**Crystals of space group Cm and their formation energy and band gap**

For 19 crystals of space group Cm, the table gives the formation energy and band gap. These values come from calculations with r2SCAN, carried out in VASP. These results say nothing about whether every crystal here can be made, and some of them exist only on paper.

| crystal | formation energy (eV/atom) | band gap (eV) |
|---|---|---|
| Ga2InAs3 | -0.42 | 0.408 |
| AlGa2BP4 | -0.42 | 1.169 |
| HgCdTe2 | -0.38 | 0.244 |
| Al6Sb3As2P | -0.41 | 1.044 |
| ZrWN | -0.85 | 0.000 |
| In5Ag4Sn3 | 0.03 | 0.000 |
| Zr2HfMoN4 | -1.32 | 0.000 |
| Zn3CdTeSe2S | -0.74 | 1.330 |
| Cd5HgTe6 | -0.50 | 0.828 |
| Zr2Ta3NbN3 | -1.18 | 0.000 |
| Sc2AlGaS6 | -1.51 | 0.983 |
| Mg3CdS4 | -1.44 | 3.214 |
| Ga5SbAs3P | -0.40 | 0.768 |
| Al8In2Sb5P5 | -0.39 | 0.747 |
| TaNb5P6 | -1.09 | 0.000 |
| Ta2AsP | -0.82 | 0.000 |
| Zr2HfN3 | -1.95 | 0.000 |
| Ag2HgSiTe3O | -0.39 | 0.538 |
| MgZn4HgSe2S4 | -0.90 | 1.532 |

Among the crystals, 4 contain sulfur. Their mean band gap is 1.765 eV, whereas that of the others is 0.383 eV. We see no systematic link between the band gap and the formation energy among these crystals.